This table holds calculated maximum gap near the Fermi level, defect formation energy and maximum shift of a host atom for 11 point defects in crystals that contain germanium. The method was r2SCAN, run in VASP 6.6.1.

| crystal | crystal structure | defect | max. gap near the Fermi level (eV) | defect formation energy (eV) | max. shift of a host atom (Å) |
|---|---|---|---|---|---|
| Ti4PdPt3Ge4 | P-43m | Pt vacancy, cell of 23 atoms | 0.57 | 3.4 | 0.2 |
| Mg2SiGeO6 | Cm | Mg vacancy (6-fold site), cell of 29 atoms | 1.19 | 5.8 | 1.4 |
| ScGeBiTe4 | – | Ge-on-Te antisite (next to 3 Bi and 3 Ge), sheet, cell of 28 atoms | 0.92 | 2.1 | 0.3 |
| HfGe2SnO8 | Cmm2 | H interstitial, cell of 25 atoms | 2.67 | 1.7 | 0.3 |
| SiGe3 | P3m1 | Li interstitial, cell of 37 atoms | 0.23 | 0.2 | 0.1 |
| K2GeF6 | P-3m1 | F vacancy, cell of 26 atoms | 3.55 | 5.3 | 0.2 |
| Mg2GeO4 | spinel | O vacancy, cell of 27 atoms | 2.73 | 5.0 | 0.2 |
| SiGe | P6_3mc | Li interstitial, cell of 33 atoms | 0.50 | 0.3 | 0.1 |
| Si9Ge | Cm | Li interstitial, cell of 31 atoms | 0.89 | 0.3 | 0.1 |
| Si5GeN8 | Pm | Si vacancy (site 3 of 5), cell of 27 atoms | 2.85 | 11.9 | 0.2 |
| Si3GeO8 | Cmmm | He interstitial, cell of 25 atoms | 4.84 | 3.2 | 0.3 |

Crystals with a higher defect formation energy mostly have a larger maximum gap near the Fermi level as well. The Mg vacancy in Mg2SiGeO6 and the He interstitial in Si3GeO8 break the tendency. With 5.8 eV, the defect formation energy of the Mg vacancy in Mg2SiGeO6 is higher than the 3.2 eV of the He interstitial in Si3GeO8. Its maximum gap near the Fermi level, 1.19 eV, is smaller than the 4.84 eV of the He interstitial in Si3GeO8. The Si vacancy in Si5GeN8 has the highest defect formation energy in the table, at 11.9 eV. The Li interstitial in SiGe3 has the lowest, at 0.2 eV. Defect energies refer to exchange of atoms with the pure elements. The defects are neutral.